# Calculated band gap, electron affinity and ionisation energy of films that contain cadmium

All of the numbers in the following table come from calculations with PBEsol, run in GPAW 26.7.0. They give the band gap, electron affinity and ionisation energy of 7 films that contain cadmium.

```json
[
  {"crystal": "CdF2(110)", "crystal structure": "fluorite", "film": "3.8 Å", "band gap (eV)": 3.2, "electron affinity (eV)": 4.6, "ionisation energy (eV)": 7.8},
  {"crystal": "Mg2Cd3Te3Se2(010)", "crystal structure": "Cm", "film": "4.5 Å", "band gap (eV)": 2.3, "electron affinity (eV)": 3.4, "ionisation energy (eV)": 5.7},
  {"crystal": "ZnCd3Te4(010)", "crystal structure": "Cm", "film": "11.3 Å", "band gap (eV)": 1.6, "electron affinity (eV)": 3.7, "ionisation energy (eV)": 5.3},
  {"crystal": "Cd3TeSeS(11-20)", "crystal structure": "P3m1", "film": "6.5 Å", "band gap (eV)": 1.5, "electron affinity (eV)": 4.0, "ionisation energy (eV)": 5.6},
  {"crystal": "MgCd2HgSe4(010)", "crystal structure": "Cm", "film": "6.4 Å", "band gap (eV)": 1.5, "electron affinity (eV)": 4.1, "ionisation energy (eV)": 5.7},
  {"crystal": "Mg2CdO3(110)", "crystal structure": "I4/mmm", "film": "6.7 Å", "band gap (eV)": 1.4, "electron affinity (eV)": 3.2, "ionisation energy (eV)": 4.6},
  {"crystal": "CdS(001)", "crystal structure": "rock salt", "film": "5.4 Å", "band gap (eV)": 0.8, "electron affinity (eV)": 4.5, "ionisation energy (eV)": 5.3}
]
```

If we sort the table by ionisation energy, CdF2(110) comes out on top with 7.8 eV, and Mg2CdO3(110) sits at the bottom with 4.6 eV. The ionisation energy and the band gap generally go up together here: where the ionisation energy is higher, the band gap is usually larger too. The comparison of Cd3TeSeS(11-20) with ZnCd3Te4(010) goes against the trend. Although Cd3TeSeS(11-20) has the higher ionisation energy of the two, 5.6 eV rather than 5.3 eV, its band gap is smaller: 1.5 eV against 1.6 eV.